We calculated band gap and volume per atom for 10 crystals of space group Imm2 that contain sulfur. The method was PBE, and the program was VASP 6.6.1.

```json
[
  {"crystal": "NaAlCuS3", "band gap (eV)": 0.0, "volume per atom (Å³)": 18.23},
  {"crystal": "Zn2Hg2PbS5", "band gap (eV)": 1.1, "volume per atom (Å³)": 25.32},
  {"crystal": "Cd4Hg4Te3Se4S", "band gap (eV)": 0.0, "volume per atom (Å³)": 32.11},
  {"crystal": "NaInCuS3", "band gap (eV)": 0.0, "volume per atom (Å³)": 20.28},
  {"crystal": "Zn2CdS3", "band gap (eV)": 1.5, "volume per atom (Å³)": 21.98},
  {"crystal": "PtWSe2S2", "band gap (eV)": 0.0, "volume per atom (Å³)": 22.12},
  {"crystal": "ScInTeS2", "band gap (eV)": 1.6, "volume per atom (Å³)": 33.66},
  {"crystal": "NaGaCuS3", "band gap (eV)": 0.0, "volume per atom (Å³)": 18.72},
  {"crystal": "Mg4CdTe4S", "band gap (eV)": 1.6, "volume per atom (Å³)": 32.36},
  {"crystal": "Cd2HgSeS2", "band gap (eV)": 0.2, "volume per atom (Å³)": 27.60}
]
```

The volume per atom and the band gap tend to rise together. The tendency does not hold for Cd4Hg4Te3Se4S and Zn2CdS3. Cd4Hg4Te3Se4S has a larger volume per atom (32.11 Å³ vs. 21.98 Å³). Its band gap is nonetheless smaller (0.0 eV vs. 1.5 eV). Each step down the group in NaAlCuS3 18.23 Å³, NaGaCuS3 18.72 Å³, NaInCuS3 20.28 Å³ brings a rise in the volume per atom. The volume per atom hardly separates Cd4Hg4Te3Se4S (32.11 Å³) from Mg4CdTe4S (32.36 Å³). The band gap does, at 0.0 eV and 1.6 eV.